Table of density, formation energy and mean nearest-neighbour distance for crystals of two elements

Listed here are 6 crystals of two elements with their density, formation energy and mean nearest-neighbour distance. The values were calculated with r2SCAN, using VASP 6.6.1. The mean atomic mass requires no calculation beyond the formula itself.

| crystal | density (g/cm³) | mean atomic mass (u) | formation energy (eV/atom) | mean nearest-neighbour distance (Å) |
|---|---|---|---|---|
| CaSi2 (I4_1/amd) | 2.60 | 32.1 | -0.3946 | 2.5560 |
| CoGe (CsCl type) | 8.96 | 65.8 | 0.0792 | 2.5109 |
| Ge3Sn (Cm) | 5.43 | 84.1 | 0.0671 | 2.5216 |
| Ti2W5 (C2/m) | 15.06 | 145.0 | -0.0325 | 2.7116 |
| Pt5Te4 (P2_1/c) | 12.56 | 165.1 | -0.3464 | 2.5793 |
| InAu3 (Fm-3m) | 15.80 | 176.4 | -0.0993 | 2.8877 |

Crystals with a larger mean nearest-neighbour distance tend to have a higher density as well, although the relation is not strict. One exception is CaSi2: its mean nearest-neighbour distance of 2.5560 Å is larger than the 2.5109 Å of CoGe, but its density, 2.60 g/cm³, is lower than that of CoGe, 8.96 g/cm³. At one end of the range stands InAu3, with a mean nearest-neighbour distance of 2.8877 Å. At the other stands CoGe, with 2.5109 Å.